Calculated values of net spin moment per atom and density of states near the Fermi level for a set of crystals of three elements

We ran r2SCAN+rVV10 calculations in the unnamed code for 8 crystals of three elements, and the table shows the resulting net spin moment per atom and density of states near the Fermi level. Structure relaxation was done in an earlier step, using PBE. Keep in mind that the mean atomic mass comes from the chemical formula, not from the calculations.

| crystal | structure | mean atomic mass (u) | net moment per atom (μB) | DOS within 0.2 eV of the Fermi level (states/eV per atom) |
|---|---|---|---|---|
| Mn3RuN | C2 | 55.98 | 1.4 | 0.8 |
| Al2CoRh | P4/mmm | 53.95 | 0.1 | 0.3 |
| Fe2CoNi | Cm | 57.33 | 2.0 | 0.7 |
| Ru4SiGe | P-6m2 | 84.17 | 0.4 | 0.9 |
| Be3CuO4 | Amm2 | 19.32 | 0.1 | 0.3 |
| Fe4Co3Ni | P4/mmm | 57.36 | 2.3 | 0.7 |
| MnFeNi | I4mm | 56.49 | 2.2 | 0.6 |
| Mn5Pt2Re | P4/mmm | 106.38 | 0.9 | 0.8 |

On the whole, mean atomic mass and density of states near the Fermi level rise together here: a higher mean atomic mass usually comes with a higher density of states near the Fermi level. An example that goes the other way: the mean atomic mass of Fe2CoNi (57.33 u) is higher than that of Mn3RuN (55.98 u), and still Fe2CoNi has a lower density of states near the Fermi level, 0.7 states/eV per atom compared with 0.8 states/eV per atom.